Calculated density, formation energy and mean nearest-neighbour distance of crystals of space group P-3m1

The following values of density, formation energy and mean nearest-neighbour distance were calculated for 17 crystals of space group P-3m1 with MACE-MPA-0+D3(BJ), using MACE.

| crystal | density (g/cm³) | formation energy (eV/atom) | mean nearest-neighbour distance (Å) |
|---|---|---|---|
| ZnAl2GeO6 | 4.610 | -2.34 | 1.85 |
| ZnAl2SnO6 | 4.969 | -2.33 | 1.90 |
| AlGaIn2O6 | 6.140 | -2.23 | 1.97 |
| K3TaSb2O9 | 5.929 | -2.17 | 2.16 |
| ScGaCu2O4 | 5.248 | -1.98 | 1.91 |
| AlGaCu2O4 | 5.642 | -1.85 | 1.89 |
| ZrHf2S6 | 5.434 | -1.68 | 2.54 |
| ZrHf4Se10 | 7.347 | -1.37 | 2.67 |
| Cd3H4O5 | 5.326 | -1.21 | 1.43 |
| HfSn4S10 | 4.896 | -0.78 | 2.57 |
| ZrSn4S10 | 4.452 | -0.77 | 2.57 |
| YbMg2Sb2 | 5.622 | -0.71 | 2.91 |
| TiSn4S10 | 4.349 | -0.70 | 2.54 |
| GaInSe2 | 5.161 | -0.53 | 2.57 |
| Sn3Se4S2 | 5.496 | -0.45 | 2.66 |
| Ga2TeSe | 5.315 | -0.44 | 2.50 |
| SiSn3Se8 | 5.724 | -0.37 | 2.66 |

Sorting by the mean nearest-neighbour distance does not bring the density into any recognizable order. It is not clear from such calculations that all of these crystals can be made, and some of them are purely hypothetical.